Crystals of four elements: density of states near the Fermi level, formation energy and mean nearest-neighbour distance

For 10 crystals of four elements, the table reports the density of states near the Fermi level, formation energy and mean nearest-neighbour distance. These are calculated values: SIESTA 5.4.2 was used with PW91 throughout. Unlike the other columns, the mean atomic mass was not calculated but taken from the formula of each crystal.

```
crystal             DOS within 0.2 eV of the Fermi level (states/eV per atom)  formation energy (eV/atom)  mean atomic mass (u)  mean nearest-neighbour distance (Å)
TiAlBi2O6 (R3)                                                           0.36                     −2.1023                 58.88                                 2.04
TiWCN (R3m)                                                              0.35                     −0.8420                 64.43                                 2.14
ZrTa2NbN4 (P2/m)                                                         0.41                     −1.3749                 75.26                                 2.21
Sr2ZrNbO6 (P4/mmm)                                                       0.23                     −3.1781                 45.54                                 2.22
VCo2MoP4 (P-6m2)                                                         0.48                     −0.6284                 48.58                                 2.31
ZrCoNi2Si4 (Pm)                                                          0.49                     −0.4445                 47.49                                 2.35
In2B3Sb4P (R3m)                                                          0.36                      0.2365                 78.01                                 2.36
Ni2Ru2Si3Ge (Pm)                                                         0.37                     −0.4222                 59.55                                 2.39
TiIrRu2Si4 (Pm)                                                          0.44                     −0.4840                 69.32                                 2.49
Na2Mg2SiSe (Pmm2)                                                        0.17                     −0.3624                 33.61                                 2.79
```

The largest mean nearest-neighbour distance in the table belongs to Na2Mg2SiSe, at 2.79 Å. The smallest belongs to TiAlBi2O6, at 2.04 Å. In most cases, a crystal whose mean nearest-neighbour distance is larger also has a formation energy that is higher, although there are exceptions. Not every pair follows the trend. Sr2ZrNbO6, whose mean nearest-neighbour distance is larger than that of TiWCN (2.22 Å versus 2.14 Å), has a formation energy of −3.1781 eV/atom, which is lower than the −0.8420 eV/atom found for TiWCN. ZrTa2NbN4 and Sr2ZrNbO6 are a useful pair to compare. Their mean nearest-neighbour distance is nearly equal, 2.21 Å and 2.22 Å, while the formation energy differs clearly, −1.3749 eV/atom and −3.1781 eV/atom.